**Band gaps in crystals with the zinc-blende structure**

For 14 crystals with the zinc-blende structure, the band gaps were calculated with PBEsol using ABINIT, and the results are collected in the following table. The atomic positions and cell shapes were optimized in advance with another method, PBE. The column for mean atomic mass comes from the chemical formula alone and not from the calculations. Band gaps calculated with PBEsol are usually smaller than measured ones.

```
crystal  band gap (eV)  mean atomic mass (u)
SiC               1.25                    20
BP                1.14                    21
AlP               1.48                    29
GaP               1.49                    50
SiGe              0.52                    50
TiGe              0.21                    60
SnC               0.64                    65
InP               0.34                    73
InAs              0.00                    95
GeSn              0.00                    96
InSb              0.00                   118
TaGe              0.00                   127
InBi              0.00                   162
PbTe              0.56                   167
```

As a rule, though not without exceptions, the crystals whose band gap is larger are those whose mean atomic mass is lower. Not every pair follows this rule. With 0.56 eV against 0.00 eV, PbTe has a larger band gap than InAs, but its mean atomic mass is higher: 167 u compared with 95 u. No simple trend appears in the series BP 1.14 eV, AlP 1.48 eV, GaP 1.49 eV, InP 0.34 eV. A single element moves down its group, yet the band gap goes up at some steps and down at others.